The following table collects calculated outward shift of the neighbours and defect formation energy for 13 point defects in crystals that contain tantalum. We obtain them with PBEsol in GPAW 26.7.0.

| crystal | crystal structure | defect | mean outward shift of neighbours (Å) | defect formation energy (eV) |
|---|---|---|---|---|
| TaS2 | – | S-on-Ta antisite, sheet, cell of 36 atoms | -0.17 | 5.891 |
| TaSi4C5 | P3m1 | Si-on-Ta antisite, cell of 40 atoms | -0.15 | -0.521 |
| TaVBe2B2 | P-6m2 | B vacancy, cell of 23 atoms | -0.09 | 3.124 |
| TaSi5Ge6 | P-4m2 | Si-on-Ge antisite (site 1 of 3), cell of 24 atoms | -0.05 | -0.082 |
| TiTa2C3 | Immm | Ti-on-Ta antisite, cell of 30 atoms | -0.02 | -0.561 |
| Sc2Ta2Al3 | P6/mmm | Al-on-Sc antisite, cell of 28 atoms | 0.00 | 0.706 |
| TaNbTe8 | P422 | Ta-on-Nb antisite, cell of 40 atoms | 0.00 | 0.379 |
| TaWMoSi6 | Fmm2 | Si vacancy (next to 3 Mo, 5 Si, 1 Ta and 1 W), cell of 26 atoms | 0.00 | 3.063 |
| Ta3WC2 | P3m1 | C vacancy (next to 3 Ta and 3 W), cell of 23 atoms | 0.00 | 2.660 |
| TaVC | P3m1 | Ta-on-V antisite, cell of 27 atoms | 0.03 | -0.126 |
| ScTaC2 | P6_3/mmc | C vacancy, cell of 31 atoms | 0.04 | 0.446 |
| TaNb3C4 | P-6m2 | Nb vacancy (site 1 of 2), cell of 31 atoms | 0.05 | 5.193 |
| HfTaNbC3 | P3m1 | Hf vacancy, cell of 23 atoms | 0.05 | 6.757 |

Across the table, the defect formation energy and the outward shift of the neighbours vary without any evident connection. The mean outward shift of the neighbours is 0.03 Å among the 3 crystals that contain niobium, compared with -0.04 Å among the others. The defects are neutral, and their energies refer to atoms exchanged with the pure elements.